**Crystals of four elements compared by volume per atom and minimum direct gap**

The following table gives calculated volume per atom and minimum direct gap for 9 crystals of four elements. The calculations used r2SCAN and were carried out in the unnamed code.

```
crystal     structure  volume per atom (Å³)  minimum direct gap (eV)
Sc2GaInN4      P2_1/m                 11.22                    1.817
MgSc2HfO6       P-3m1                 12.16                    3.923
LaYAl2O6        P-3m1                 12.62                    4.395
PaBa2YO6        Fm-3m                 17.03                    3.928
TiGeP2O            Cc                 20.53                    1.052
Al2Ga3SbP4        R3m                 21.94                    0.373
CdAg2SiS4       I-42m                 22.28                    1.558
AgBiAsI           R3m                 28.97                    0.997
SnPbTeS           R3m                 29.76                    0.521
```

Of the crystals listed, LaYAl2O6 has the largest minimum direct gap (4.395 eV) and Al2Ga3SbP4 has the smallest minimum direct gap (0.373 eV). Sorting by minimum direct gap and by volume per atom gives broadly opposite orders, since crystals with a larger minimum direct gap tend to have a smaller volume per atom. A counterexample: LaYAl2O6 (minimum direct gap 4.395 eV, volume per atom 12.62 Å³) and Sc2GaInN4 (minimum direct gap 1.817 eV, volume per atom 11.22 Å³). The minimum direct gap of LaYAl2O6 is larger, yet its volume per atom is larger. Group the rows into the 4 crystals that contain oxygen and the rest. The first group has a mean minimum direct gap of 3.325 eV, the second a mean of 1.053 eV.

Keep in mind that these calculations say nothing about whether every crystal listed can actually be made. Some are known only on paper.